## Calculated values: formation energy, mean nearest-neighbour distance and lattice parameter c of crystals of space group P-3m1 that contain platinum

For 6 crystals of space group P-3m1 that contain platinum, the table gives the formation energy, mean nearest-neighbour distance and lattice parameter c as calculated with WC in GPAW. Mean atomic masses are taken from the formulas, not from the calculations.

```json
[
  {"crystal": "Cu3Pt2", "mean atomic mass (u)": 116.16, "formation energy (eV/atom)": 0.146, "mean nearest-neighbour distance (Å)": 2.4685, "c (Å)": 5.0436},
  {"crystal": "Ga3Pt2", "mean atomic mass (u)": 119.87, "formation energy (eV/atom)": -0.621, "mean nearest-neighbour distance (Å)": 2.5332, "c (Å)": 5.2454},
  {"crystal": "In3Pt2", "mean atomic mass (u)": 146.92, "formation energy (eV/atom)": -0.497, "mean nearest-neighbour distance (Å)": 2.7241, "c (Å)": 5.5525},
  {"crystal": "Na2PtSi2", "mean atomic mass (u)": 59.45, "formation energy (eV/atom)": 0.140, "mean nearest-neighbour distance (Å)": 2.5389, "c (Å)": 6.6029},
  {"crystal": "K2PtSi2", "mean atomic mass (u)": 65.89, "formation energy (eV/atom)": 0.055, "mean nearest-neighbour distance (Å)": 2.6438, "c (Å)": 6.6196},
  {"crystal": "Rb2PtSi2", "mean atomic mass (u)": 84.44, "formation energy (eV/atom)": 0.041, "mean nearest-neighbour distance (Å)": 2.6937, "c (Å)": 6.6313}
]
```

Rb2PtSi2 has the largest lattice parameter c in the table (6.6313 Å), and Cu3Pt2 has the smallest lattice parameter c (5.0436 Å). A larger mean nearest-neighbour distance mostly goes with a larger lattice parameter c. Against this tendency, In3Pt2 has a larger mean nearest-neighbour distance than K2PtSi2 (2.7241 Å and 2.6438 Å) and still a smaller lattice parameter c (5.5525 Å and 6.6196 Å). Ga3Pt2 and Na2PtSi2 have nearly the same mean nearest-neighbour distance (2.5332 Å and 2.5389 Å) but clearly different values of lattice parameter c (5.2454 Å and 6.6029 Å). Going down the group in Na2PtSi2 6.6029 Å, K2PtSi2 6.6196 Å, Rb2PtSi2 6.6313 Å, with only one element replaced, the lattice parameter c increases throughout.